Using SevenNet 0.13.0 with SevenNet-0, the surface energy and mean nearest-neighbour distance were calculated for 10 films with (11-20) faces. The table shows the results.

| crystal | crystal structure | film | surface energy (J/m²) | mean nearest-neighbour distance (Å) |
|---|---|---|---|---|
| CuAuSn2(11-20) | P-3m1 | 4.2 Å | 0.510 | 2.633 |
| AlInCu2O4(11-20) | P-3m1 | 7.7 Å | 0.588 | 1.888 |
| Mg4AlSb(11-20) | R-3m | 9.4 Å | 0.475 | 2.845 |
| Si2GeC(11-20) | P3m1 | 3.4 Å | 0.671 | 1.948 |
| NaCrSe2(11-20) | R-3m | 3.8 Å | 0.324 | 2.556 |
| Cs2IF(11-20) | R-3m | 9.6 Å | 0.043 | 3.090 |
| CoCu(11-20) | WC type | 7.4 Å | 1.883 | 2.384 |
| In2SbAs(11-20) | R3m | 8.9 Å | 0.328 | 2.714 |
| MgZnO2(11-20) | R-3m | 7.6 Å | 1.800 | 2.061 |
| WN(11-20) | WC type | 5.7 Å | 1.113 | 2.062 |

On the whole, the mean nearest-neighbour distance is smaller where the surface energy is higher. CoCu(11-20) goes against this tendency. Its surface energy is higher than that of AlInCu2O4(11-20) (1.883 J/m² against 0.588 J/m²), yet its mean nearest-neighbour distance, 2.384 Å, is larger than the 1.888 Å of AlInCu2O4(11-20).

A second exception involves Mg4AlSb(11-20) and NaCrSe2(11-20). Mg4AlSb(11-20) has the higher surface energy (0.475 J/m² against 0.324 J/m²), yet its mean nearest-neighbour distance of 2.845 Å is larger than the 2.556 Å found for NaCrSe2(11-20). For the mean nearest-neighbour distance, the extremes are Cs2IF(11-20) at 3.090 Å and AlInCu2O4(11-20) at 1.888 Å.